This exercise uses calculated data for 13 crystals of two elements. The table gives density, formation energy and mean nearest-neighbour distance, obtained with PBEsol in Quantum ESPRESSO 7.5. The calculations do not produce the mean atomic mass. That value is fixed by the composition of each crystal.

| crystal | structure | density (g/cm³) | mean atomic mass (u) | formation energy (eV/atom) | mean nearest-neighbour distance (Å) |
|---|---|---|---|---|---|
| RuGe | zinc blende | 7.25 | 86.85 | 0.626 | 2.35 |
| OsSe2 | rutile | 9.65 | 116.06 | 0.014 | 2.43 |
| Mn3Ge | P6_3/mmc | 8.57 | 59.36 | -0.086 | 2.48 |
| ZnTe | NiAs type | 7.04 | 96.49 | -0.139 | 2.83 |
| PtW | Pmma | 20.92 | 189.46 | -0.271 | 2.73 |
| MoB2 | I4_1/amd | 7.60 | 39.19 | -0.352 | 1.97 |
| SiSe2 | I-42d | 4.05 | 62.01 | -0.406 | 2.29 |
| MnSi | P2_13 | 6.18 | 41.51 | -0.568 | 2.26 |
| AlPd3 | Cu3Au type | 10.06 | 86.56 | -0.622 | 2.72 |
| Hf8C5 | R-3m | 12.73 | 114.46 | -0.837 | 2.26 |
| PdF2 | rutile | 5.94 | 48.14 | -1.016 | 2.09 |
| BaS2 | C2/c | 3.92 | 67.15 | -1.492 | 2.45 |
| TiO2 | fluorite | 4.86 | 26.62 | -2.898 | 2.07 |

A tendency appears when we sort by the mean nearest-neighbour distance. As the mean nearest-neighbour distance becomes larger, the mean atomic mass mostly becomes higher. An exception to the trend: Mn3Ge has a larger mean nearest-neighbour distance than Hf8C5 (2.48 Å against 2.26 Å), but a lower mean atomic mass (59.36 u against 114.46 u). Likewise, AlPd3 does not follow the tendency when set beside OsSe2. Its mean nearest-neighbour distance of 2.72 Å is larger than the 2.43 Å of OsSe2. Its mean atomic mass of 86.56 u is nevertheless lower than the 116.06 u of OsSe2.